Each row is one of 9 crystals of four elements. The columns give minimum optical phonon frequency, elastic constant C44 and elastic constant C11. Every value was calculated with MACE-MPA-0, using MACE 0.3.16.

```
crystal     structure  min. optical phonon at Γ (cm⁻¹)  C44 (GPa)  C11 (GPa)
TaV2CN2          P3m1                            105.3         36     458.94
LiCuIr2O6          R3                             78.8         81     287.77
Si5GeSnC5        P3m1                             66.5         72     237.54
MgGa4CdO8       F-43m                            121.0         92     200.54
Al3InSbAs3        R3m                             23.5         22      99.22
Nb6AlSiC4       P-6m2                             62.5        131     356.89
Mg2Zn3CdS6       P3m1                             32.2         20      92.09
LiAgB2Se4         I-4                             62.6         31      99.22
La2TiCoS6      P4/mmm                           -160.3         20     122.27
```

The highest minimum optical phonon frequency belongs to MgGa4CdO8, at 121.0 cm⁻¹. The lowest belongs to La2TiCoS6, at -160.3 cm⁻¹. The trend is positive. A higher elastic constant C44 usually comes with a higher minimum optical phonon frequency. Compare Nb6AlSiC4 with TaV2CN2. The elastic constant C44 of Nb6AlSiC4 is higher, at 131 GPa against 36 GPa. The minimum optical phonon frequency of Nb6AlSiC4 is lower, at 62.5 cm⁻¹ against 105.3 cm⁻¹. This breaks the trend. Negative entries in the table mark imaginary phonon frequencies. Such a frequency shows that the structure is not stable in this form.